Films that contain oxygen: calculated band gap, electron affinity and ionisation energy

Here we give the band gap, electron affinity and ionisation energy for 14 films that contain oxygen. These are calculated values, obtained with HSEsol in the unnamed plane-wave code. The crystal structures used here had been relaxed beforehand with PBE.

```
crystal	crystal structure	film	band gap (eV)	electron affinity (eV)	ionisation energy (eV)
LaAgO2(11-20)	P6_3/mmc	9.6 Å	3.57	1.35	4.925
MgTiO3(0001)	R-3	18.7 Å	3.73	1.47	5.194
MgZn2CdO4(010)	Amm2	8.0 Å	0.60	5.05	5.655
KLaHf2O6(100)	Imm2	5.9 Å	4.77	1.54	6.308
Ta2O5(010)	Pmmn	19.7 Å	2.44	4.26	6.705
MgZn2O3(11-20)	P3m1	9.8 Å	3.12	3.62	6.745
HfTiO4(001)	P2/c	5.1 Å	4.58	2.60	7.179
AlInO3(11-20)	R3m	11.5 Å	2.96	4.50	7.458
TiWO5(100)	Pmn2_1	9.5 Å	2.39	5.26	7.648
TaVO5(100)	Pmn2_1	9.4 Å	3.03	4.67	7.701
SnSiO4(010)	–	10 Å, O at the surface	2.68	5.51	8.193
TiO2(110)	C2/m	7.2 Å	4.35	4.10	8.459
AgReO4(001)	I4_1/a	14.5 Å	3.87	4.80	8.671
TiSiO4(100)	Cmmm	9.4 Å	2.10	6.59	8.694
```

The ionisation energy ranges from 4.925 eV for LaAgO2(11-20) to 8.694 eV for TiSiO4(100). Where the ionisation energy is higher, the electron affinity is usually larger too. The rule does not hold for every pair. Although TiO2(110) has the higher ionisation energy (8.459 eV, compared with 5.655 eV for MgZn2CdO4(010)), its electron affinity of 4.10 eV is smaller than the 5.05 eV of MgZn2CdO4(010). Among the crystals that contain magnesium, 3 in number, the mean ionisation energy is 5.865 eV, against 7.449 eV among the others.